Using PBEsol+DMFT in w2dynamics 1.1.5 on the bands of Quantum ESPRESSO 7.5, we calculated the maximum lasting d-shell moment and maximum instantaneous d-shell moment of 12 crystals that contain indium, and the results are collected in the table below. Before any of these values were calculated, the structures were relaxed using r2SCAN. The DMFT results are for the paramagnetic state at 600 K. Unlike the other columns, the mean atomic mass was not calculated but simply read off the chemical formula.

| crystal | mean atomic mass (u) | max. lasting moment of a d shell (μB) | max. instantaneous moment of a d shell (μB) |
|---|---|---|---|
| NbIn (R-3m) | 103.86 | 0.147 | 1.8 |
| AlIn2Fe3Co6 (Immm) | 64.81 | 2.637 | 2.8 |
| Mn4In5Ni (P4/mmm) | 85.25 | 3.595 | 3.7 |
| In6Rh (P4/mmm) | 113.12 | 0.039 | 1.1 |
| V2Zn5In (C222) | 67.95 | 3.133 | 3.4 |
| InNi (CsCl type) | 86.76 | 0.045 | 0.9 |
| InFe5 (Cmmm) | 65.67 | 2.317 | 2.6 |
| MnInCo2 (Heusler) | 71.91 | 3.588 | 3.7 |
| InNi4Sn2Sb (I4/mmm) | 88.60 | 0.083 | 0.9 |
| YInCo2 (Pmma) | 80.40 | 0.914 | 1.6 |
| VInO4 (P2/c) | 38.29 | 0.000 | 1.5 |
| LuInCo2 (Pmma) | 101.91 | 0.910 | 1.6 |

The maximum lasting d-shell moment and the maximum instantaneous d-shell moment move together for most of these crystals, a larger maximum lasting d-shell moment generally coming with a larger maximum instantaneous d-shell moment. One pair that breaks the pattern is InNi4Sn2Sb and VInO4. Although InNi4Sn2Sb has a larger maximum lasting d-shell moment (0.083 μB, compared with 0.000 μB for VInO4), its maximum instantaneous d-shell moment is smaller (0.9 μB, compared with 1.5 μB).